## Crystals of two elements: mean nearest-neighbour distance, longitudinal speed of sound, Debye temperature and elastic constant C12

Using the unnamed code at the r2SCAN level, we obtained the mean nearest-neighbour distance, longitudinal speed of sound, Debye temperature and elastic constant C12 of 12 crystals of two elements, as listed below.

| crystal | structure | mean nearest-neighbour distance (Å) | longitudinal speed of sound (km/s) | elastic Debye temperature (K) | C12 (GPa) |
|---|---|---|---|---|---|
| RbF | rock salt | 2.8180 | 3.56 | 225.18 | 13.0 |
| BaAl2 | cubic Laves | 3.1816 | 4.60 | 313.58 | 22.4 |
| YAl2 | cubic Laves | 2.9364 | 6.66 | 496.27 | 33.3 |
| LiGa | Fd-3m | 2.6717 | 4.86 | 401.71 | 35.5 |
| YPb3 | Cu3Au type | 3.4369 | 2.56 | 105.81 | 52.7 |
| Si7Sn | P-43m | 2.4004 | 7.43 | 525.24 | 56.2 |
| NbSi2 | P6_422 | 2.5759 | 8.26 | 695.32 | 68.1 |
| WSi2 | P6_422 | 2.5632 | 6.78 | 565.84 | 82.5 |
| In2Pt | I4/mcm | 2.8293 | 3.67 | 219.09 | 86.6 |
| LiPt5 | P6/mmm | 2.7096 | 4.21 | 277.82 | 118.2 |
| RuGe | CsCl type | 2.6056 | 5.62 | 375.40 | 133.2 |
| V3Si | Pm-3n | 2.4076 | 6.69 | 387.36 | 186.1 |

A higher longitudinal speed of sound mostly goes together with a smaller mean nearest-neighbour distance. For BaAl2 and RbF, the trend does not hold: the longitudinal speed of sound is 4.60 km/s for BaAl2 and 3.56 km/s for RbF, whereas the mean nearest-neighbour distance is 3.1816 Å and 2.8180 Å, respectively, so the mean nearest-neighbour distance of BaAl2 is larger. YPb3 shows the largest mean nearest-neighbour distance in the set, 3.4369 Å, and Si7Sn the smallest, 2.4004 Å.